## Table of mean nearest-neighbour distance, formation energy and density for a set of crystals that contain titanium

For 9 crystals that contain titanium, the mean nearest-neighbour distance, formation energy and density have been calculated with r2SCAN+D3(BJ), using VASP. The results are collected in the table below.

```json
[
  {"crystal": "TiCl4", "structure": "C2/c", "mean nearest-neighbour distance (Å)": 2.2524, "formation energy (eV/atom)": -1.856, "density (g/cm³)": 2.59},
  {"crystal": "Hf4TiSnS12", "structure": "P-1", "mean nearest-neighbour distance (Å)": 2.5022, "formation energy (eV/atom)": -1.587, "density (g/cm³)": 5.33},
  {"crystal": "TiBr4", "structure": "C2/c", "mean nearest-neighbour distance (Å)": 2.4142, "formation energy (eV/atom)": -1.563, "density (g/cm³)": 4.17},
  {"crystal": "ZrTiSe4", "structure": "P2/m", "mean nearest-neighbour distance (Å)": 2.5904, "formation energy (eV/atom)": -1.423, "density (g/cm³)": 5.32},
  {"crystal": "ZrHfTiTe2Se4", "structure": "Cm", "mean nearest-neighbour distance (Å)": 2.6521, "formation energy (eV/atom)": -1.291, "density (g/cm³)": 6.25},
  {"crystal": "TiMoS4", "structure": "P-6m2", "mean nearest-neighbour distance (Å)": 2.4127, "formation energy (eV/atom)": -1.216, "density (g/cm³)": 4.09},
  {"crystal": "TiTeSe", "structure": "P2_1/m", "mean nearest-neighbour distance (Å)": 2.6135, "formation energy (eV/atom)": -1.064, "density (g/cm³)": 5.70},
  {"crystal": "Hf2TiTe6", "structure": "P-3m1", "mean nearest-neighbour distance (Å)": 2.8401, "formation energy (eV/atom)": -0.925, "density (g/cm³)": 7.36},
  {"crystal": "ZrHfTi2Te8", "structure": "P2/m", "mean nearest-neighbour distance (Å)": 2.8222, "formation energy (eV/atom)": -0.918, "density (g/cm³)": 6.69}
]
```

Where the mean nearest-neighbour distance is larger, the formation energy is usually higher too. One departure from the trend concerns Hf4TiSnS12 and TiMoS4. With a mean nearest-neighbour distance of 2.5022 Å, Hf4TiSnS12 lies above TiMoS4 at 2.4127 Å, but its formation energy, -1.587 eV/atom, is lower than that of TiMoS4, -1.216 eV/atom.